The workflow computed minimum direct gaps for 10 crystals of space group R3m. It used PBE0@PBE as the method and GPAW as the program. The results are collected in the following table. The calculations start from structures that had already been relaxed with PBEsol. The mean atomic mass is fixed by the composition. The calculations play no part in it.

| crystal | minimum direct gap (eV) | mean atomic mass (u) |
|---|---|---|
| Al2SbAs | 1.7 | 62.66 |
| SnSeS | 2.0 | 76.58 |
| AlGaSbP | 1.7 | 62.36 |
| B2SbAs | 2.8 | 54.58 |
| ZrGe2SnO6 | 4.8 | 45.12 |
| GaAlSb2 | 1.4 | 85.06 |
| YGaN2 | 3.0 | 46.66 |
| MgGa3InCdO8 | 4.2 | 42.05 |
| Si3Ge | 2.4 | 39.22 |
| GaAlAs2 | 2.2 | 61.64 |

As a rule, the mean atomic mass is lower in crystals whose minimum direct gap is larger. Compare ZrGe2SnO6 with Si3Ge. The minimum direct gap is 4.8 eV for ZrGe2SnO6 and 2.4 eV for Si3Ge, so it is larger for ZrGe2SnO6. The mean atomic mass is 45.12 u for ZrGe2SnO6 and 39.22 u for Si3Ge, which is higher for ZrGe2SnO6.